## Crystals that contain tantalum: formation energy, minimum optical phonon frequency, electronic permittivity and mean nearest-neighbour distance

Calculated formation energy, minimum optical phonon frequency, electronic permittivity and mean nearest-neighbour distance of 8 crystals that contain tantalum are given below. Method: r2SCAN. Program: unnamed code.

```
crystal     structure  formation energy (eV/atom)  min. optical phonon at Γ (cm⁻¹)  electronic relative permittivity  mean nearest-neighbour distance (Å)
TaCu3Se4        P-43m                       -0.60                            74.66                              6.58                                2.445
TaNbBi2O8          P2                       -2.34                            55.19                              6.01                                2.002
ScTa3O9          Pnma                       -3.20                            38.76                              5.35                                1.979
LiTaCu2Se4      P-42m                       -0.79                            73.49                              5.16                                2.458
Na2TaNbO6         R-3                       -2.81                          -127.62                              5.12                                2.061
Sc2TaNbO8          P2                       -3.43                           128.19                              4.82                                1.947
Sr2TaAlO6       Fm-3m                       -3.37                            47.20                              4.02                                2.088
Ta2O5          I4/mmm                       -2.91                          -186.12                              3.78                                1.906
```

In most cases, the higher the formation energy, the higher the electronic permittivity. Against the tendency: formation energy -2.81 eV/atom for Na2TaNbO6 and -3.20 eV/atom for ScTa3O9, electronic permittivity 5.12 and 5.35. The electronic permittivity of Na2TaNbO6 is thus lower despite its higher formation energy. Imaginary phonon frequencies appear in the table with a minus sign. A structure with such a frequency is not stable in the form computed.